## Table of crystals that contain lutetium: linear thermal expansion coefficient at 300 K, mean nearest-neighbour distance and heat capacity at 300 K

Calculated linear thermal expansion coefficient at 300 K, mean nearest-neighbour distance and heat capacity at 300 K are given for 11 crystals that contain lutetium. The calculations were done with PBEsol in VASP.

| crystal | linear thermal expansion at 300 K (×10⁻⁶/K) | mean nearest-neighbour distance (Å) | isobaric heat capacity at 300 K (J/(K·mol of atoms)) |
|---|---|---|---|
| LuZr2B6 (R-3m) | 5 | 2.067 | 17 |
| Lu2Si2O7 (C2/m) | 1 | 1.734 | 17 |
| LuYV2O8 (I-4m2) | 4 | 1.802 | 19 |
| LaLuV2O8 (I-4m2) | 4 | 1.817 | 19 |
| LuOs2Si2 (I4/mmm) | 6 | 2.528 | 23 |
| LuCu2Si2 (I4/mmm) | 11 | 2.453 | 23 |
| NaLuS2 (R-3m) | 17 | 2.720 | 24 |
| LuYNi2Sb2 (P-4m2) | 10 | 2.693 | 24 |
| LuY3Pt4Sb4 (P-43m) | 9 | 2.809 | 24 |
| LuTlTe2 (R-3m) | 18 | 3.105 | 25 |
| LuAu2 (I4/mmm) | 12 | 2.929 | 25 |

When the crystals are compared, a larger mean nearest-neighbour distance is usually matched by a higher heat capacity at 300 K. One exception is LuZr2B6 compared with LuYV2O8: LuZr2B6 has the larger mean nearest-neighbour distance of the two (2.067 Å against 1.802 Å), yet its heat capacity at 300 K is lower (17 J/(K·mol of atoms) against 19 J/(K·mol of atoms)).